This table covers 15 crystals that contain cadmium. For each, it gives the band gap, mean nearest-neighbour distance and density. We calculated them with PBEsol in the unnamed code.

| crystal | structure | band gap (eV) | mean nearest-neighbour distance (Å) | density (g/cm³) |
|---|---|---|---|---|
| Cd2Ag3BiO6 | C2/m | 0.00 | 2.0958 | 7.603 |
| ZnCd5Te4Se2 | P3m1 | 0.26 | 2.6890 | 5.777 |
| Ga2CdO4 | I-4 | 1.77 | 1.8948 | 5.244 |
| CdAg2PbTeS3 | Cm | 0.00 | 2.5339 | 5.953 |
| LiCdAgSiS4 | I-4 | 1.71 | 2.2658 | 3.830 |
| Mg3Cd3SeS5 | P3m1 | 1.18 | 2.4863 | 3.716 |
| MgCdSe2 | P3m1 | 1.30 | 2.5912 | 4.506 |
| CdPb2H6 | I4/mmm | 0.00 | 2.0898 | 8.119 |
| ScCd2SbO6 | Fm-3m | 0.00 | 2.1264 | 6.475 |
| BaSrCd4P4 | C2/m | 0.76 | 2.7225 | 5.539 |
| CdCu2SiTe4 | I-42m | 0.39 | 2.5778 | 5.922 |
| K4CdP2 | R-3m | 0.86 | 2.8900 | 2.238 |
| Zn2Cd2HgS5 | R3m | 0.61 | 2.4135 | 5.278 |
| MgCdH3F | Amm2 | 1.61 | 1.9299 | 3.839 |
| Na4Li2CdBr8 | I4/mmm | 3.32 | 2.8353 | 3.687 |

The density and the band gap tend to move in opposite directions. A higher density usually goes with a smaller band gap. Ga2CdO4 and K4CdP2 break the pattern. The density is 5.244 g/cm³ for Ga2CdO4 and 2.238 g/cm³ for K4CdP2. The band gap is 1.77 eV for Ga2CdO4 and 0.86 eV for K4CdP2, so that of Ga2CdO4 is larger. Calculations of this kind cannot tell whether each crystal can be made. Some of them are known only on paper.